## Mean nearest-neighbour distance and density for a set of crystals of space group R-3m

For this exercise I calculated the mean nearest-neighbour distance and density of 10 crystals of space group R-3m with vdW-DF, running SIESTA, and collected the results in the table below. Unlike the other columns, the mean atomic mass needs no calculation beyond the formula.

| crystal | mean atomic mass (u) | mean nearest-neighbour distance (Å) | density (g/cm³) |
|---|---|---|---|
| CaSi2 | 32.1 | 2.68 | 2.3 |
| ZrW3C4 | 86.3 | 2.23 | 12.6 |
| C | 12.0 | 1.44 | 2.3 |
| CoPtO2 | 71.5 | 1.97 | 10.8 |
| IrRu | 146.6 | 2.74 | 16.7 |
| CoNiO2 | 37.4 | 1.88 | 6.1 |
| ZrNb3C4 | 52.2 | 2.28 | 7.2 |
| CoPdO2 | 49.3 | 1.97 | 7.4 |
| ZrTa3C4 | 85.3 | 2.27 | 11.9 |
| Sc4In3N7 | 44.5 | 2.31 | 5.8 |

Crystals with a higher density mostly have a higher mean atomic mass as well. There are exceptions, such as CoNiO2 and Sc4In3N7: CoNiO2 has the higher density (6.1 g/cm³ against 5.8 g/cm³), yet its mean atomic mass is lower (37.4 u against 44.5 u). The atoms in Sc4In3N7 are heavier than those in CoNiO2, yet Sc4In3N7 is less dense. The larger volume per atom accounts for this: 12.6 Å³ against 10.2 Å³, and density is simply mean atomic mass over volume per atom. Take the series CoNiO2 6.1 g/cm³, CoPdO2 7.4 g/cm³, CoPtO2 10.8 g/cm³. One element goes down its group step by step, and each step raises the density.